## Data for crystals of space group Fm-3m that contain fluorine: band gap and volume per atom

Below are 13 crystals of space group Fm-3m that contain fluorine with their band gap and volume per atom. All values are calculated, with PBE in SIESTA.

| crystal | band gap (eV) | volume per atom (Å³) |
|---|---|---|
| Rb2TiAgF6 | 0.000 | 17.515 |
| Tl2SiF6 | 4.928 | 17.376 |
| NaAsF6 | 4.376 | 17.195 |
| K2CoAgF6 | 0.000 | 15.823 |
| NaSbF6 | 4.258 | 19.194 |
| ZrVF6 | 1.164 | 16.967 |
| NaPF6 | 6.821 | 15.315 |
| Na2LiTlF6 | 3.274 | 14.484 |
| Cs2GaTlF6 | 4.686 | 20.247 |
| SbF3 | 3.289 | 11.695 |
| CsTlF3 | 1.967 | 23.317 |
| Na2ScCuF6 | 0.214 | 14.825 |
| Rb2CrF6 | 0.000 | 17.886 |

No crystal here has a volume per atom above that of CsTlF3 (23.317 Å³) or below that of SbF3 (11.695 Å³). There is no clear tendency linking the band gap with the volume per atom among these crystals. For the crystals that contain thallium, 4 in all, the volume per atom averages 18.856 Å³, while the others average 16.268 Å³.